# Calculated maximum atomic spin moment, distance to the site's neighbours and change in volume per atom of point defects in crystals that contain oxygen

Calculations with PBE in VASP yield the maximum atomic spin moment, distance to the site's neighbours and change in volume per atom of the 6 point defects in crystals that contain oxygen in the table.

```
crystal  crystal structure                      defect  max. spin moment of an atom (μB)  mean distance to neighbours (Å)  change in volume (%)
LuAlO3                 R3m  Zn-doped, cell of 35 atoms                               0.1                            2.175                −1.809
CdO            zinc blende  Ag-doped, cell of 32 atoms                               0.3                            2.258                −0.114
TiO2                  Pbcn   N-doped, cell of 24 atoms                               0.5                            2.025                 0.970
ZnO                 P6_3mc                    6.25% Cu                               0.6                            2.011                −0.161
HfSn3O8               P2/m                     6.25% N                               0.6                            2.134                 0.941
Al2O3                 C2/m  Ce-doped, cell of 30 atoms                               0.9                            2.186                 7.215
```

No crystal in the table exceeds the maximum atomic spin moment of Ce-doped Al2O3 (0.9 μB), and none falls below that of Zn-doped LuAlO3 (0.1 μB). On the whole, the change in volume per atom rises with the maximum atomic spin moment, though not in every case. A counterexample is ZnO with 6.25% Cu, whose maximum atomic spin moment of 0.6 μB is larger than the 0.5 μB of N-doped TiO2, while its change in volume per atom, −0.161 %, is smaller than the 0.970 % found for N-doped TiO2.